**Calculated density of states near the Fermi level and net spin moment per atom of crystals of space group R3**

Calculations with PBEsol, carried out in the unnamed plane-wave code, yielded the density of states near the Fermi level and net spin moment per atom of the 9 crystals of space group R3 shown in the table.

<table>
<tr><th>crystal</th><th>DOS within 0.2 eV of the Fermi level (states/eV per atom)</th><th>net moment per atom (μB)</th></tr>
<tr><td>TiFe2BiO6</td><td>0.57</td><td>0.900</td></tr>
<tr><td>TiCr3O6</td><td>0.38</td><td>0.200</td></tr>
<tr><td>TiAl3O6</td><td>0.47</td><td>0.100</td></tr>
<tr><td>Mn2FeAuO6</td><td>0.34</td><td>0.100</td></tr>
<tr><td>Fe3TeO6</td><td>0.70</td><td>0.410</td></tr>
<tr><td>TiNiBi2Se6</td><td>0.32</td><td>0.180</td></tr>
<tr><td>TiIn3O6</td><td>0.32</td><td>0.045</td></tr>
<tr><td>FeRuSb2O6</td><td>0.63</td><td>0.385</td></tr>
<tr><td>CrRu3Si4</td><td>0.54</td><td>0.174</td></tr>
</table>

- A mean density of states near the Fermi level of 0.56 states/eV per atom is found for the 4 crystals that contain iron. The others average 0.41 states/eV per atom.
- In most cases, the density of states near the Fermi level is higher where the net spin moment per atom is larger.
- An exception is formed by TiNiBi2Se6 and TiAl3O6: TiNiBi2Se6 has the larger net spin moment per atom (0.180 μB against 0.100 μB), yet its density of states near the Fermi level is lower (0.32 states/eV per atom against 0.47 states/eV per atom).